## Data on crystals of space group P2/m: effective electron mass, volume per atom and density

The table below gives the effective electron mass, volume per atom and density of 6 crystals of space group P2/m, calculated with PBE in VASP.

| crystal | electron mass (mₑ) | volume per atom (Å³) | density (g/cm³) |
|---|---|---|---|
| Si3SnO8 | 0.388 | 9.1 | 5.035 |
| ZrSi3O8 | 0.825 | 9.2 | 4.546 |
| Mg3ZnCdO5 | 0.261 | 10.6 | 5.197 |
| Mg5HgO6 | 0.287 | 10.6 | 5.466 |
| GeSn3O8 | 0.164 | 11.9 | 6.483 |
| ZnCdPb6Se8 | 0.131 | 28.1 | 7.589 |

The values of volume per atom span the interval between Si3SnO8, with 9.1 Å³, and ZnCdPb6Se8, with 28.1 Å³. There is a general tendency for a higher density to be accompanied by a larger volume per atom. The tendency does not hold for Si3SnO8 and ZrSi3O8. Here the crystal with the higher density, Si3SnO8 (5.035 g/cm³ against 4.546 g/cm³), has the smaller volume per atom (9.1 Å³ against 9.2 Å³). Density is the mean atomic mass divided by the volume per atom. With the mass in u and the volume in Å³, multiplying by 1.6605 gives the density in g/cm³.